# Calculated formation energy and maximum atomic spin moment of crystals of four elements

For 7 crystals of four elements, the formation energy and maximum atomic spin moment were calculated in GPAW at the PBEsol level and are listed in the table. Only the mean atomic mass is not a calculated value. It is derived from the formula.

| crystal | structure | formation energy (eV/atom) | max. spin moment of an atom (μB) | mean atomic mass (u) |
|---|---|---|---|---|
| Fe6CoNiB8 | C2 | -0.4218 | 1.4 | 33.7 |
| LaAl2FeO6 | I-42m | -2.5814 | 3.8 | 34.5 |
| NbMn2NiO6 | R3 | -1.7025 | 4.0 | 35.7 |
| BaSrMn2O5 | Pmmm | -2.2013 | 3.2 | 46.1 |
| Hf2NbFeO8 | Cmm2 | -2.7649 | 4.0 | 52.8 |
| Zn2Co6SeC | P4/mmm | 0.4730 | 1.1 | 57.5 |
| SrFePdGe2 | I-4m2 | -0.5016 | 1.9 | 79.0 |

The 4 crystals that contain oxygen have a mean maximum atomic spin moment of 3.8 μB, the others one of 1.5 μB. There is a general tendency for the maximum atomic spin moment to be smaller in crystals where the formation energy is higher. The tendency does not hold for NbMn2NiO6 and LaAl2FeO6. With a formation energy of -1.7025 eV/atom against -2.5814 eV/atom, NbMn2NiO6 still has a maximum atomic spin moment of 4.0 μB, which is larger than the 3.8 μB of LaAl2FeO6.

Not every crystal listed here is known to be possible to make, and some exist only as calculations.